Listed below are 13 crystals that contain oxygen with their effective hole mass and effective electron mass. All values were computed with PBE using CP2K. The atomic positions and cell shapes come from an earlier relaxation with rev-vdW-DF2.

```
crystal,structure,hole mass (mₑ),electron mass (mₑ)
SnPbO2,P4mm,1.7,0.3
Sn3PbO4,Cm,1.0,0.3
GeSn3O4,Cm,0.9,0.3
MgSn5O6,P4mm,1.2,0.4
MgPbO2,P4/nmm,1.0,0.4
SrSnO2,P4mm,0.6,0.4
MgSnO2,P4/nmm,1.0,0.4
TlAgTeO3,Iba2,4.2,0.6
WMo2O6,P3m1,0.5,0.6
NbBO4,Cmmm,0.5,0.8
WMoO6,Pmn2_1,1.8,0.8
WMoO6,Pmc2_1,1.7,0.8
HgWSeO6,P-42_1m,1.7,1.1
```

No trend linking effective electron mass to effective hole mass is evident in the data.